Point defects in crystals that contain germanium and their calculated defect formation energy, outward shift of the neighbours and maximum shift of a host atom

Each row is one of 11 point defects in crystals that contain germanium, and the columns give the defect formation energy, outward shift of the neighbours and maximum shift of a host atom. The numbers are calculated, using PET-MAD-S 1.6 as implemented in UPET.

```
crystal   crystal structure                                                                                              defect  defect formation energy (eV)  mean outward shift of neighbours (Å)  max. shift of a host atom (Å)
Ge                     Ia-3                                                                        Ge vacancy, cell of 31 atoms                          1.49                                  −0.4                          1.183
SiGe                  I-4m2                                                Ge vacancy (next to 2 Ge and 2 Si), cell of 29 atoms                          3.32                                  −0.4                          0.446
SiGe2Sn               P-4m2                                                                        Si vacancy, cell of 31 atoms                          2.26                                  −0.3                          0.368
Si3Ge4Sn               Pmm2                                                          Si vacancy (site 2 of 2), cell of 31 atoms                          2.59                                  −0.3                          0.455
Si4GeC3               P-43m                                                                         C vacancy, cell of 63 atoms                          0.34                                   0.0                          0.316
TiWSiGe                Pmm2                                                                  Ge-on-W antisite, cell of 32 atoms                          0.62                                   0.0                          0.141
Si13Ge                   Cm                                                  Ge-on-Si antisite (site 3 of 13), cell of 42 atoms                          0.00                                   0.0                          0.040
Si2Ge                  C2/m  Ge-on-Si antisite (next to 2 Ge and 2 Si), −3% biaxial strain in the (001) plane, cell of 36 atoms                          0.09                                   0.0                          0.039
Si2Ge9Sn               P3m1                                                   Ge-on-Si antisite (site 1 of 2), cell of 36 atoms                         −0.07                                   0.1                          0.052
GeSb2Te4                  –                                                  Te vacancy (next to 3 Ge), sheet, cell of 27 atoms                          1.47                                   0.2                          0.463
Si4GeC2                 R3m                                                          Si vacancy (site 7 of 8), cell of 41 atoms                          2.82                                   0.4                          1.516
```

If you scan the defect formation energy column, the top value belongs to the Ge vacancy in SiGe with 3.32 eV and the bottom value to the Ge-on-Si antisite in Si2Ge9Sn with −0.07 eV. In general, a larger maximum shift of a host atom comes with a higher defect formation energy in this table, with some exceptions. One pair that breaks the pattern is the Ge vacancy in Ge and the Ge vacancy in SiGe. The maximum shift of a host atom of the Ge vacancy in Ge is 1.183 Å and that of the Ge vacancy in SiGe is 0.446 Å, yet the defect formation energy of the Ge vacancy in Ge, 1.49 eV, is lower than the 3.32 eV of the Ge vacancy in SiGe. There is a further exception when you compare the Ge-on-Si antisite in Si2Ge9Sn with the Ge-on-Si antisite in Si2Ge. The maximum shift of a host atom of the Ge-on-Si antisite in Si2Ge9Sn is larger (0.052 Å versus 0.039 Å). Its defect formation energy is nevertheless lower, −0.07 eV against 0.09 eV for the Ge-on-Si antisite in Si2Ge.